### Hafnium-doped crystals: maximum atomic spin moment, maximum gap near the Fermi level and change in volume per atom

Below are 6 hafnium-doped crystals with their maximum atomic spin moment, maximum gap near the Fermi level and change in volume per atom, calculated with PBE using VASP 6.6.1.

```
crystal    crystal structure                      defect  max. spin moment of an atom (μB)  max. gap near the Fermi level (eV)  change in volume (%)
YTaO4                   C2/c  Hf-doped, cell of 24 atoms                             0.452                                3.49                 -3.20
LaLuTa2O8                 C2  Hf-doped, cell of 24 atoms                             0.164                                3.97                  0.61
LuTaO4                  P2/c  Hf-doped, cell of 24 atoms                             0.151                                4.27                  1.48
LiBiF6                   R-3  Hf-doped, cell of 32 atoms                             0.130                                4.85                  2.65
Li2NbBiO6                 R3  Hf-doped, cell of 40 atoms                             0.102                                1.50                  0.58
La4Y2O9                 P3m1  Hf-doped, cell of 45 atoms                             0.101                                2.92                  0.30
```

On the whole, the maximum gap near the Fermi level and the change in volume per atom rise together, though not in every case. Hf-doped YTaO4 and Hf-doped Li2NbBiO6 run the other way. The maximum gap near the Fermi level of Hf-doped YTaO4, at 3.49 eV, is larger than the 1.50 eV of Hf-doped Li2NbBiO6, yet the change in volume per atom of Hf-doped YTaO4 is smaller, at -3.20 % against 0.58 %. The range of change in volume per atom runs from -3.20 % for Hf-doped YTaO4 up to 2.65 % for Hf-doped LiBiF6.